Computed change in volume per atom and distance to the site's neighbours for a set of point defects in crystals that contain phosphorus

This table summarises the change in volume per atom and distance to the site's neighbours of 11 point defects in crystals that contain phosphorus. Each value comes from an r2SCAN calculation run in the unnamed plane-wave code.

| crystal | crystal structure | defect | change in volume (%) | mean distance to neighbours (Å) |
|---|---|---|---|---|
| LaRu4P12 | Im-3 | Co-doped, cell of 34 atoms | -1.111 | 2.298 |
| In2AsP | P3m1 | 16.7% Si | -0.205 | 2.627 |
| CdSiP2 | I-42d | Mo-doped, cell of 40 atoms | -0.930 | 2.365 |
| Al4Ga4As5P3 | Pm | Si-doped, cell of 32 atoms | -0.358 | 2.365 |
| In3As2P | Pmm2 | Se-doped, cell of 24 atoms | 2.503 | 2.751 |
| Al5As2P3 | R3m | Sn-doped, cell of 40 atoms | 1.361 | 2.594 |
| Al3Ga2InP6 | Cm | Sn-doped, cell of 36 atoms | 1.291 | 2.524 |
| ZnP2 | Pna2_1 | Sn-doped, cell of 24 atoms | 2.833 | 2.563 |
| GaInP2 | Pmn2_1 | Zn-doped, cell of 32 atoms | -0.268 | 2.375 |
| Ni3P | I-4 | Cl-doped, cell of 32 atoms | 1.674 | 2.410 |
| AlGaInAsP2 | Cm | O-doped, cell of 36 atoms | -1.550 | 2.330 |

In terms of change in volume per atom, the extremes are Sn-doped ZnP2 (2.833 %) and O-doped AlGaInAsP2 (-1.550 %). On the whole, the distance to the site's neighbours tends to rise with the change in volume per atom. Compare Cl-doped Ni3P with In2AsP with 16.7% Si: the former has the larger change in volume per atom, at 1.674 % against -0.205 %, but its distance to the site's neighbours of 2.410 Å is smaller than the 2.627 Å of In2AsP with 16.7% Si.